### Computed band gaps for crystals of space group R3m

The following table gives calculated values of band gaps for 7 crystals of space group R3m. The calculations were carried out in VASP 6.6.1 at the B3LYP level. Before these calculations, the crystal structures had been relaxed with PBEsol. Unlike the other columns, the mean atomic mass was not calculated but derived from the formula of each crystal.

| crystal | mean atomic mass (u) | band gap (eV) |
|---|---|---|
| AlGaIn2As4 | 78.3 | 0.9 |
| AlGaIn2Sb4 | 101.7 | 0.6 |
| Tl3AsS3 | 112.0 | 1.9 |
| AlGaIn2N4 | 47.8 | 1.8 |
| AlGaIn2P4 | 56.3 | 2.0 |
| CuCSN | 30.4 | 3.7 |
| CuCNO | 26.4 | 3.6 |

- Of all the crystals listed, CuCSN shows the largest band gap (3.7 eV) and AlGaIn2Sb4 the smallest (0.6 eV).
- A general tendency emerges from the data, in that a smaller band gap is usually found in crystals with a higher mean atomic mass.
- One pair that departs from this trend is Tl3AsS3 and AlGaIn2As4. Although the mean atomic mass of Tl3AsS3 is higher (112.0 u compared with 78.3 u), its band gap of 1.9 eV is larger than the 0.9 eV found for AlGaIn2As4.
- In AlGaIn2N4 1.8 eV, AlGaIn2P4 2.0 eV, AlGaIn2As4 0.9 eV, AlGaIn2Sb4 0.6 eV, where only one element changes from one member of its group to the next, the band gap does not vary monotonically.
- The 4 crystals that contain indium have a mean band gap of 1.3 eV, while the remaining crystals average 3.1 eV.